I calculated the electron affinity, minimum direct gap, surface energy and ionisation energy of 12 films with (001) faces that contain oxygen with r2SCAN, using VASP, and the table lists the results.

```
crystal       crystal structure    film  electron affinity (eV)  minimum direct gap (eV)  surface energy (J/m²)  ionisation energy (eV)
Ga2O3(001)                 C2/m  16.9 Å                    5.36                     1.73                   1.37                    7.07
Th2CeO6(001)               Immm  17.5 Å                    2.70                     1.92                   1.38                    4.62
TiO2(001)                rutile   7.4 Å                    4.02                     2.03                   1.94                    5.94
MgGeO3(001)                Pnma   7.4 Å                    4.58                     2.41                   1.55                    6.99
ZrTiO4(001)                P2_1  10.2 Å                    1.21                     3.01                   2.64                    4.22
BiVO4(001)               I4_1/a   5.8 Å                    4.60                     3.06                   0.41                    7.59
LiNbO3(001)                C2/c  14.7 Å                    3.30                     3.17                   2.32                    6.48
TaAlO4(001)                P2/c   7.3 Å                    3.48                     3.43                   1.79                    6.91
MgZnO2(001)            I4_1/amd   8.5 Å                    2.67                     3.44                   0.94                    4.60
MoPbO4(001)              I4_1/a   6.0 Å                    3.95                     3.61                   0.29                    7.40
SiGeO4(001)              P2_1/c   4.7 Å                    3.51                     5.00                   1.12                    8.51
CaSO4(001)                 Cmcm   3.5 Å                    1.53                     6.17                   0.48                    7.16
```

I find the highest surface energy for ZrTiO4(001) and the lowest for MoPbO4(001), at 2.64 J/m² and 0.29 J/m² respectively. Where one crystal has a higher surface energy than another, its ionisation energy is usually lower. The tendency does not hold for MgGeO3(001) and MgZnO2(001): with 1.55 J/m² the surface energy of MgGeO3(001) is higher than the 0.94 J/m² of MgZnO2(001), while the ionisation energy of MgGeO3(001), 6.99 eV, is higher than that of MgZnO2(001), 4.60 eV. With surface energies of 1.37 J/m² and 1.38 J/m², Ga2O3(001) and Th2CeO6(001) are almost alike in this respect. Their ionisation energies, 7.07 eV and 4.62 eV, are not.